## Table of linear thermal expansion coefficient at 300 K and Poisson's ratio, crystals that contain aluminium

The table below lists the linear thermal expansion coefficient at 300 K and Poisson's ratio of 11 crystals that contain aluminium, calculated with PET-OMAD-S in UPET.

```
crystal     structure  linear thermal expansion at 300 K (×10⁻⁶/K)  Poisson's ratio
AlBO3            R-3c                                         6.28           0.2319
AlGa3Sb4        P-43m                                         6.22           0.2646
AlSb         wurtzite                                         0.91           0.2811
Al2NiRh        P4/mmm                                        11.62           0.3164
SrAl2     cubic Laves                                        19.75           0.2072
AlNi             Pmmn                                        12.34           0.3217
AlCuSe2         I-42d                                         6.81           0.3309
Al3As2N         I-4m2                                         7.84           0.2828
GaAl3N4         P-4m2                                         3.44           0.2575
Al2CoOs        P4/mmm                                         8.14           0.2610
Be2AlRh3        P-3m1                                         9.57           0.2864
```

Of the crystals in the table, AlCuSe2 has the highest Poisson's ratio (0.3309) and SrAl2 the lowest (0.2072). No clear relation between the Poisson's ratio and the linear thermal expansion coefficient at 300 K is apparent in this table.